# Table of band gap, ionisation energy and mean nearest-neighbour distance for films with (0001) faces that contain oxygen

Listed are 7 films with (0001) faces that contain oxygen with their band gap, ionisation energy and mean nearest-neighbour distance, all calculated with PBEsol as implemented in GPAW.

| crystal | crystal structure | film | band gap (eV) | ionisation energy (eV) | mean nearest-neighbour distance (Å) |
|---|---|---|---|---|---|
| YOF(0001) | R-3m | 6.3 Å | 4.80 | 6.42 | 2.2672 |
| ScInO3(0001) | R-3 | 9.6 Å | 2.98 | 6.50 | 2.0565 |
| Sc2O3(0001) | R-3c | 9.4 Å | 4.12 | 8.10 | 2.0181 |
| Rh2O3(0001) | R-3c | 6.9 Å | 0.27 | 4.88 | 1.9680 |
| MgGeO3(0001) | R-3 | 9.2 Å | 3.85 | 5.85 | 1.9034 |
| Al2O3(0001) | R-3c | 10.8 Å | 4.86 | 6.56 | 1.8156 |
| Se2C5O8(0001) | – | 8 Å, Se at the surface | 1.48 | 5.04 | 1.4289 |

A larger band gap generally goes with a higher ionisation energy across these crystals. The tendency does not hold for YOF(0001) and ScInO3(0001). With a larger band gap (4.80 eV against 2.98 eV), YOF(0001) still has a lower ionisation energy (6.42 eV against 6.50 eV). The band gap of Al2O3(0001), 4.86 eV, is the largest band gap listed, while that of Rh2O3(0001), 0.27 eV, is the smallest band gap.